Outward shift of the neighbours, maximum shift of a host atom and defect formation energy for a set of point defects in crystals that contain germanium

Listed: outward shift of the neighbours, maximum shift of a host atom and defect formation energy of 10 point defects in crystals that contain germanium, computed with SevenNet-l3i5 in SevenNet.

```
crystal     crystal structure                                                             defect  mean outward shift of neighbours (Å)  max. shift of a host atom (Å)  defect formation energy (eV)
Si3GeO8                  Cmmm                         Si vacancy (site 1 of 2), cell of 23 atoms                                 0.131                           0.22                        14.352
Ni6SiGe                P4/mmm                                       Si vacancy, cell of 31 atoms                                -0.004                           0.03                         2.966
La4InGe4Sn               P4/m                                       La vacancy, cell of 29 atoms                                 0.033                           0.07                         2.836
Zr3Ge3N8                   R3                         N vacancy (next to 1 Ge), cell of 27 atoms                                -0.255                           0.31                         1.552
Co2SiGe                  P2_1  Co-on-Si antisite (next to 7 Co, 3 Ge and 3 Si), cell of 32 atoms                                -0.002                           0.22                         1.324
Ge5C                     C2/m                                        C vacancy, cell of 23 atoms                                -0.133                           0.38                         1.061
SiGe6Sn5                 P3m1                         Ge vacancy (site 4 of 6), cell of 35 atoms                                -0.430                           0.49                         0.785
Si2Ge5Sn                 P3m1                  Si-on-Ge antisite (site 5 of 5), cell of 32 atoms                                -0.053                           0.08                         0.257
Li2CdGe2Sn                R3m                                Ge-on-Sn antisite, cell of 24 atoms                                -0.114                           0.15                         0.236
Si4GeC                   P3m1                                        C vacancy, cell of 23 atoms                                -1.467                           1.47                        -0.964
```

Of all entries, the C vacancy in Si4GeC has the largest maximum shift of a host atom (1.47 Å) and the Si vacancy in Ni6SiGe the smallest (0.03 Å). A tendency is seen: as the maximum shift of a host atom rises, the outward shift of the neighbours mostly falls. Against this trend, the outward shift of the neighbours of the Si vacancy in Si3GeO8 (0.131 Å) is larger than that of the Si vacancy in Ni6SiGe (-0.004 Å), even though the maximum shift of a host atom of the Si vacancy in Si3GeO8 (0.22 Å) is larger than that of the Si vacancy in Ni6SiGe (0.03 Å). The defects carry no charge. Atoms are exchanged with the pure elements in the energies given.